Using the chgnet package at the CHGNet 0.3.0 level, we obtain the volume per atom and density for 10 crystals that contain silicon. The table below summarizes them. We derive the mean atomic mass from the formula alone, not from the calculations.

```
crystal,structure,volume per atom (Å³),mean atomic mass (u),density (g/cm³)
MgCdCu4Si2Se8,Pm,22.877,67.43,4.89
Si3Ge5,P3m1,22.501,55.93,4.13
Si3Ge2,Cm,21.716,45.90,3.51
SiO2,P6_3/mmc,17.295,20.03,1.92
ZrCuSi2,P4/nmm,15.510,52.73,5.65
TaSi2,Fddd,14.674,79.04,8.94
NiPtSi2,Pmn2_1,13.862,77.49,9.28
Si3GeC4,P-43m,10.847,25.62,3.92
TiNi4SiO8,F-43m,10.182,31.34,5.11
Si3N4,Fd-3m,8.417,20.04,3.95
```

The mean atomic mass and the density largely move together: where the mean atomic mass is higher, the density is usually higher too. Compare MgCdCu4Si2Se8 with ZrCuSi2. The mean atomic mass of MgCdCu4Si2Se8 is higher (67.43 u against 52.73 u), while its density is lower (4.89 g/cm³ against 5.65 g/cm³). MgCdCu4Si2Se8 is less dense than ZrCuSi2 even though its atoms are heavier. The reason lies in the room they take up: the volume per atom is 22.877 Å³ for MgCdCu4Si2Se8 against 15.510 Å³ for ZrCuSi2, and density is mean atomic mass divided by volume per atom. Another exception involves Si3Ge5 and TiNi4SiO8. Although Si3Ge5 has the higher mean atomic mass of the two, 55.93 u compared with 31.34 u, its density (4.13 g/cm³) is lower than that of TiNi4SiO8 (5.11 g/cm³). The lower density of Si3Ge5 compared with TiNi4SiO8 comes from the space its atoms fill. With a volume per atom of 22.501 Å³ against 10.182 Å³, Si3Ge5 falls below TiNi4SiO8 in density despite its heavier atoms. Among these crystals, NiPtSi2 has the highest density, 9.28 g/cm³, and SiO2 the lowest, 1.92 g/cm³.